# Crystals that contain titanium: minimum direct gaps

This table gives calculated values of the minimum direct gaps for 13 crystals that contain titanium. The calculations used WC as implemented in GPAW 26.7.0. The calculations start from structures that had already been relaxed with r2SCAN. The mean atomic mass in the table is not a result of the calculations but follows directly from the chemical formula.

| crystal | mean atomic mass (u) | minimum direct gap (eV) |
|---|---|---|
| TiPtGe (half-Heusler) | 105 | 1.8 |
| Ba2ZrTiO6 (P4/mmm) | 51 | 2.0 |
| SrTi2PbO6 (P4/mmm) | 49 | 2.0 |
| SrTi2PbO6 (Amm2) | 49 | 2.6 |
| Rb2TiCl6 (Fm-3m) | 48 | 2.1 |
| Sr2TiSnO6 (I4/m) | 44 | 2.9 |
| KBaTiNbO6 (F-43m) | 41 | 1.6 |
| BaNaTiNbO6 (F-43m) | 40 | 1.6 |
| SrCaTi2O6 (Amm2) | 32 | 2.4 |
| TiO2 (Pnma) | 27 | 3.1 |
| TiO2 (rutile) | 27 | 1.8 |
| TiSi2GeO8 (Imm2) | 25 | 1.7 |
| TiSiO4 (P-3m1) | 23 | 3.3 |

Taking the 3 crystals that contain barium as a group, their mean minimum direct gap is 1.7 eV. The remaining crystals average 2.4 eV. Knowing the mean atomic mass of a crystal in this table says little about its minimum direct gap.